Crystals of two elements and their maximum atomic spin moment and degree of spin polarisation near the Fermi level

This table covers 13 crystals of two elements. It shows the maximum atomic spin moment and degree of spin polarisation near the Fermi level of each. The values were computed with PW91, using VASP 6.6.1.

```json
[
  {"crystal": "CoPd (R-3m)", "max. spin moment of an atom (μB)": 1.9, "degree of spin polarisation (%)": 76},
  {"crystal": "CoPd (WC type)", "max. spin moment of an atom (μB)": 1.9, "degree of spin polarisation (%)": 76},
  {"crystal": "Ni3Pd (P4/mmm)", "max. spin moment of an atom (μB)": 0.7, "degree of spin polarisation (%)": 75},
  {"crystal": "AlFe (CsCl type)", "max. spin moment of an atom (μB)": 0.7, "degree of spin polarisation (%)": 73},
  {"crystal": "CoRh (CsCl type)", "max. spin moment of an atom (μB)": 2.1, "degree of spin polarisation (%)": 67},
  {"crystal": "FePd (P4/mmm)", "max. spin moment of an atom (μB)": 2.9, "degree of spin polarisation (%)": 62},
  {"crystal": "GaFe3 (Fm-3m)", "max. spin moment of an atom (μB)": 2.4, "degree of spin polarisation (%)": 46},
  {"crystal": "FePt3 (Cu3Au type)", "max. spin moment of an atom (μB)": 3.2, "degree of spin polarisation (%)": 39},
  {"crystal": "CrRh3 (Cu3Au type)", "max. spin moment of an atom (μB)": 1.8, "degree of spin polarisation (%)": 37},
  {"crystal": "Ti3Sn (Fm-3m)", "max. spin moment of an atom (μB)": 0.8, "degree of spin polarisation (%)": 27},
  {"crystal": "CoRh (P-3m1)", "max. spin moment of an atom (μB)": 1.7, "degree of spin polarisation (%)": 21},
  {"crystal": "MgRu2 (cubic Laves)", "max. spin moment of an atom (μB)": 0.5, "degree of spin polarisation (%)": 3},
  {"crystal": "Fe7W (Im-3m)", "max. spin moment of an atom (μB)": 2.4, "degree of spin polarisation (%)": 0}
]
```

The mean degree of spin polarisation near the Fermi level is 72 % for the 4 crystals that contain palladium. It is 35 % for the others. The degree of spin polarisation near the Fermi level does not follow the maximum atomic spin moment in any clear way here.